## Minimum optical phonon frequency and volume per atom of crystals of space group Cmcm

The table lists minimum optical phonon frequency and volume per atom for 10 crystals of space group Cmcm, all calculated with SevenNet-0 in SevenNet.

| crystal | min. optical phonon at Γ (cm⁻¹) | volume per atom (Å³) |
|---|---|---|
| ThNaCuS3 | 40 | 22.943 |
| CuAgS | 34 | 19.271 |
| CrBiO4 | -143 | 13.208 |
| AsPO4 | -260 | 12.680 |
| GdCN2F | 85 | 12.493 |
| Ni2W | 102 | 12.409 |
| VPO4 | 140 | 11.305 |
| ScCN2F | 70 | 10.896 |
| TiMoB3 | 70 | 9.459 |
| TiCrB3 | 119 | 8.650 |

- On the whole, crystals with a higher minimum optical phonon frequency have a smaller volume per atom, though not without exception.
- The trend fails for ThNaCuS3 and AsPO4. Although the minimum optical phonon frequency of ThNaCuS3 is higher (40 cm⁻¹, against -260 cm⁻¹), its volume per atom is larger, at 22.943 Å³ against 12.680 Å³.
- ThNaCuS3 has the largest volume per atom, at 22.943 Å³. TiCrB3 has the smallest, at 8.650 Å³.

The table gives imaginary frequencies as negative numbers. A structure with such a mode is not stable in this form.